## A table of change in volume per atom, maximum gap near the Fermi level and distance to the site's neighbours for point defects in crystals that contain nitrogen

We report the change in volume per atom, maximum gap near the Fermi level and distance to the site's neighbours of 8 point defects in crystals that contain nitrogen, calculated at the PBEsol level with VASP 6.6.1.

| crystal | crystal structure | defect | change in volume (%) | max. gap near the Fermi level (eV) | mean distance to neighbours (Å) |
|---|---|---|---|---|---|
| Si3N4 | P6_3/m | 4.17% O | 0.577 | 4.199 | 1.8077 |
| B6P5N | Cm | Si-doped, cell of 48 atoms | 1.835 | 0.962 | 1.8457 |
| B2PN | R3m | Si-doped, cell of 28 atoms | −0.050 | 0.253 | 1.9243 |
| Ga2B3N5 | Cm | Sn-doped, cell of 30 atoms | 3.066 | 2.161 | 2.0523 |
| ScAl2InN4 | I-4 | 25% Cd, −1% biaxial strain in the (001) plane | 5.065 | 1.677 | 2.1976 |
| GaAlN2 | P3m1 | 12.5% Pb | 3.687 | 1.529 | 2.2125 |
| Sc3InN4 | R-3m | 25% O | 0.465 | 0.953 | 2.3462 |
| YScInN3 | I4mm | 6.67% O | −0.079 | 0.663 | 2.3864 |

Among these crystals, ScAl2InN4 with 25% Cd has the largest change in volume per atom (5.065 %) and YScInN3 with 6.67% O the smallest (−0.079 %). Crystals with a larger maximum gap near the Fermi level tend to have a larger change in volume per atom as well. An exception appears for Si3N4 with 4.17% O and GaAlN2 with 12.5% Pb, where Si3N4 with 4.17% O has the larger maximum gap near the Fermi level (4.199 eV against 1.529 eV) but a smaller change in volume per atom (0.577 % against 3.687 %).